For 11 crystals that contain aluminium, we calculated the longitudinal speed of sound, Drude plasma energy and basal-plane product of resistivity and mean free path with r2SCAN, using the unnamed code. The results are collected in the table below.

```
crystal	structure	longitudinal speed of sound (km/s)	Drude plasma energy (eV)	basal-plane product of resistivity and mean free path (×10⁻¹⁶ Ω m²)
NbAlC2	P3m1	6.805	1.961	46.7
BaAlGe	P-6m2	4.611	3.419	18.1
TiTaAlRh	P4mm	5.475	3.583	12.5
TiAl2Cu	P-6m2	6.947	4.260	11.3
TiAl3	I4/mmm	8.462	4.382	14.0
AlCuIr2	P3m1	5.232	4.892	8.9
TaAl2Rh	P4/mmm	5.587	5.362	9.9
Al3NiCu	P3m1	7.293	5.633	13.6
ZrAlC2	R-3m	7.801	5.652	7.6
AlCu2Pt	P-3m1	4.915	6.564	7.2
AlCu2Pt	I-4m2	4.805	7.131	11.0
```

For these crystals, knowing the longitudinal speed of sound tells you little about the basal-plane product of resistivity and mean free path. TiAl3 has the highest longitudinal speed of sound in the table, 8.462 km/s, and BaAlGe the lowest, 4.611 km/s.